Calculations with PBE in CP2K were made for 12 crystals of space group R-3m, and the Fermi velocities obtained from them are listed below. The crystal structures had been relaxed beforehand with PBEsol. The mean atomic mass was not a result of the calculations. It followed directly from the formula.

| crystal | mean Fermi velocity (×10⁵ m/s) | mean atomic mass (u) |
|---|---|---|
| Ti2NO | 5.328 | 31 |
| V2CN | 3.778 | 32 |
| LiMoO2 | 7.490 | 34 |
| NaMoO2 | 6.339 | 38 |
| TiMoC2 | 5.396 | 42 |
| SrSi2 | 4.513 | 48 |
| Nb2CO | 7.381 | 53 |
| LiWO2 | 8.103 | 56 |
| NiCu2Pt | 4.239 | 95 |
| TiTa | 4.218 | 114 |
| Y2BiSb | 7.482 | 127 |
| RuW | 5.685 | 142 |

In this table, knowing the Fermi velocity of a crystal said little about its mean atomic mass. The crystals LiMoO2 and Y2BiSb had nearly the same Fermi velocity, 7.490 ×10⁵ m/s and 7.482 ×10⁵ m/s, but clearly different values of the mean atomic mass: 34 u and 127 u.